**Mean nearest-neighbour distance, density and formation energy in crystals that contain copper, calculated values**

Below are 12 crystals that contain copper. The columns give their mean nearest-neighbour distance, density and formation energy. These values come from MACE-MPA-0 calculations in MACE. The mean atomic mass does not come from the calculations. The formula fixes it.

```
crystal              mean atomic mass (u)  mean nearest-neighbour distance (Å)  density (g/cm³)  formation energy (eV/atom)
NiCu2Ag (P4/mmm)                     73.4                               2.6368            9.228                      0.1364
Ni4CuAg7Sn4 (Pm)                     95.5                               2.7009            9.383                      0.0238
MnZn2Cu (P4/mmm)                     62.3                               2.6046            7.820                     -0.0365
MgCu2 (cubic Laves)                  50.5                               2.6340            5.753                     -0.1438
TiCuSb (P6_3/mmc)                    77.7                               2.6876            7.706                     -0.2049
CuCl (rock salt)                     49.5                               2.5729            4.825                     -0.2990
InCuPt2 (P4/mmm)                    142.1                               2.7895           14.884                     -0.3709
BaCu2S2 (I4/mmm)                     65.7                               2.5920            5.518                     -0.9072
SrCu2O2 (I4_1/amd)                   49.3                               1.9776            5.435                     -1.4830
ScTlCu2O4 (P-3m1)                    55.1                               1.9367            6.325                     -1.5986
GdInCuO4 (I4mm)                      57.1                               2.1126            7.589                     -1.9775
Ce2CuO4 (I4/mmm)                     58.3                               2.1981            7.204                     -2.8363
```

The highest formation energy belongs to NiCu2Ag, with 0.1364 eV/atom. The lowest belongs to Ce2CuO4, with -2.8363 eV/atom. Crystals with a higher formation energy mostly have a larger mean nearest-neighbour distance as well. This is a tendency, not a strict rule. MnZn2Cu and InCuPt2 go against this tendency. MnZn2Cu has the higher formation energy, -0.0365 eV/atom against -0.3709 eV/atom. Yet its mean nearest-neighbour distance is smaller, 2.6046 Å against 2.7895 Å. Consider the 4 crystals that contain oxygen. On average their formation energy is -1.9739 eV/atom. The other crystals average -0.2253 eV/atom.